The table lists defect formation energy and density of states near the Fermi level for 15 point defects in crystals that contain carbon. All values were calculated at the PBEsol level with the unnamed code.

| crystal | crystal structure | defect | defect formation energy (eV) | DOS within 0.4 eV of the Fermi level (states/eV per atom) |
|---|---|---|---|---|
| Ti4Al2WC3 | R3m | Ti vacancy (site 1 of 4), cell of 39 atoms | 6.799 | 0.4 |
| Si3GeSn2C4 | R3m | Kr interstitial, cell of 31 atoms | 5.636 | 0.1 |
| Zr2W2C3 | R3m | W vacancy (site 1 of 2), cell of 27 atoms | 3.812 | 0.4 |
| Zr2SnC | P6_3/mmc | C vacancy, cell of 31 atoms | 3.139 | 0.4 |
| Ti4C3N | Pm-3m | N vacancy, cell of 31 atoms | 3.132 | 0.3 |
| WMo4C5 | Amm2 | C vacancy (site 1 of 3), cell of 29 atoms | 2.451 | 0.3 |
| Zr2CN | P4/mmm | C-on-N antisite, cell of 32 atoms | 1.976 | 0.2 |
| TiV3Al2C2 | P3m1 | Al-on-Ti antisite, cell of 32 atoms | 1.744 | 0.5 |
| TaNb2C3 | P2/m | H interstitial, cell of 25 atoms | 1.676 | 0.3 |
| Si3GeC2 | Cmc2_1 | Li interstitial, cell of 25 atoms | 1.173 | 0.2 |
| TiVC2 | P4/mmm | C vacancy (next to 4 Ti and 2 V), cell of 31 atoms | 0.385 | 0.4 |
| TaNbC2 | R-3m | Ta-on-Nb antisite, cell of 28 atoms | -0.106 | 0.3 |
| ZnAl3C3 | R3m | C vacancy (next to 3 Al and 3 Zn), cell of 27 atoms | -1.411 | 0.2 |
| Nb5C2N3 | P-6m2 | N-on-C antisite, cell of 40 atoms | -2.354 | 0.4 |
| Si3Ge4C | R3m | Si-on-C antisite, cell of 32 atoms | -2.904 | 0.1 |

In this table, defect formation energy does not follow density of states near the Fermi level in any clear way. For the 3 entries that contain tungsten, the mean defect formation energy is 4.354 eV. It is 1.007 eV for all other entries. The defects are neutral. Their energies refer to atoms exchanged with the pure elements.